# Ionisation energy, electron affinity and minimum direct gap of films with (100) faces

Values of ionisation energy, electron affinity and minimum direct gap for 12 films with (100) faces are given below. They were calculated with VASP 6.6.1 at the HSE06 level. All structures had first been relaxed using r2SCAN.

| crystal | crystal structure | film | ionisation energy (eV) | electron affinity (eV) | minimum direct gap (eV) |
|---|---|---|---|---|---|
| Zn5TeS4(100) | I-4m2 | 7.8 Å | 5.58 | 3.167 | 2.4 |
| TiO2(100) | rutile | 11.5 Å | 8.62 | 4.987 | 3.6 |
| YSc4N5(100) | I4/m | 10.8 Å | 4.00 | 2.680 | 1.7 |
| SrCaTi2O6(100) | I-42m | 5.4 Å | 6.56 | 1.802 | 4.8 |
| Al2InSbAs2(100) | Imm2 | 10.5 Å | 5.32 | 4.092 | 1.5 |
| TiGeO4(100) | I-4m2 | 3.7 Å | 9.26 | 4.082 | 5.6 |
| In3SbAs2(100) | I-4m2 | 8.8 Å | 5.06 | 3.799 | 1.3 |
| HfSiO4(100) | P-42_1m | 6.7 Å | 8.97 | 3.831 | 5.1 |
| Al3Ga2Sb5(100) | Imm2 | 8.7 Å | 5.16 | 3.829 | 1.4 |
| In3SbAsP(100) | Imm2 | 6.5 Å | 5.05 | 4.265 | 1.3 |
| CdHg4S5(100) | Imm2 | 8.3 Å | 6.23 | 4.496 | 1.7 |
| Sr2Ca2BiSbO(100) | I4mm | 4.8 Å | 3.26 | 2.278 | 1.0 |

The minimum direct gap and the ionisation energy tend to increase together in this table. The tendency does not hold for YSc4N5(100) and Al3Ga2Sb5(100). Here YSc4N5(100) has the larger minimum direct gap, 1.7 eV against 1.4 eV, but a lower ionisation energy, 4.00 eV against 5.16 eV. The largest minimum direct gap is found for TiGeO4(100), with 5.6 eV. The smallest is found for Sr2Ca2BiSbO(100), with 1.0 eV. Of the crystals listed, 3 contain titanium. Their mean minimum direct gap is 4.7 eV, against 1.9 eV for the others.